Computed outward shift of the neighbours, density of states near the Fermi level and maximum shift of a host atom of selected point defects in crystals that contain indium

The table below gives the outward shift of the neighbours, density of states near the Fermi level and maximum shift of a host atom of 13 point defects in crystals that contain indium, calculated with PBEsol in VASP 6.6.1.

| crystal | crystal structure | defect | mean outward shift of neighbours (Å) | DOS within 0.4 eV of the Fermi level (states/eV per atom) | max. shift of a host atom (Å) |
|---|---|---|---|---|---|
| AlInPt | half-Heusler | Al-on-Pt antisite, cell of 24 atoms | 0.08 | 0.369 | 0.15 |
| In2SbP | R3m | Sb-on-P antisite, cell of 28 atoms | 0.20 | 0.052 | 0.23 |
| Nb12Al3In | Pmmm | Al vacancy (site 2 of 2), cell of 31 atoms | 0.00 | 1.240 | 0.04 |
| In2PN | R3m | In vacancy (next to 1 N), cell of 27 atoms | 0.10 | 0.136 | 1.48 |
| LiInO | P4/mmm | O vacancy, cell of 23 atoms | 0.16 | 0.176 | 0.20 |
| Ga2InSbAs2 | P3m1 | Sb-on-In antisite, cell of 24 atoms | 0.12 | 0.173 | 0.16 |
| GaIn3Te4 | Pmmm | Te vacancy (site 3 of 3), cell of 31 atoms | -0.24 | 0.396 | 1.47 |
| Li2InAg | F-43m | In-on-Ag antisite, cell of 32 atoms | 0.08 | 0.316 | 0.08 |
| Ga2InBiP2 | P3m1 | Bi-on-Ga antisite (next to 3 Bi and 1 P), cell of 24 atoms | 0.28 | 0.149 | 1.59 |
| MgZrInC | P-6m2 | Mg-on-In antisite (next to 6 In and 6 Zr), cell of 32 atoms | 0.01 | 0.351 | 0.03 |
| In4CN3 | Pm-3m | C vacancy, cell of 31 atoms | 0.11 | 0.149 | 0.11 |
| Hf2InC | P6_3/mmc | C vacancy, cell of 31 atoms | 0.07 | 0.339 | 0.07 |
| In2Cu | antifluorite | Cu-on-In antisite, cell of 24 atoms | -0.03 | 0.349 | 0.11 |

At 1.240 states/eV per atom, the density of states near the Fermi level of the Al vacancy in Nb12Al3In is the highest in the set. At the other end is the Sb-on-P antisite in In2SbP, with 0.052 states/eV per atom. In most cases, a crystal whose density of states near the Fermi level is higher has a smaller outward shift of the neighbours. One exception is the O vacancy in LiInO. Its density of states near the Fermi level of 0.176 states/eV per atom is higher than the 0.136 states/eV per atom of the In vacancy in In2PN, but its outward shift of the neighbours, 0.16 Å, is larger than that of the In vacancy in In2PN, 0.10 Å.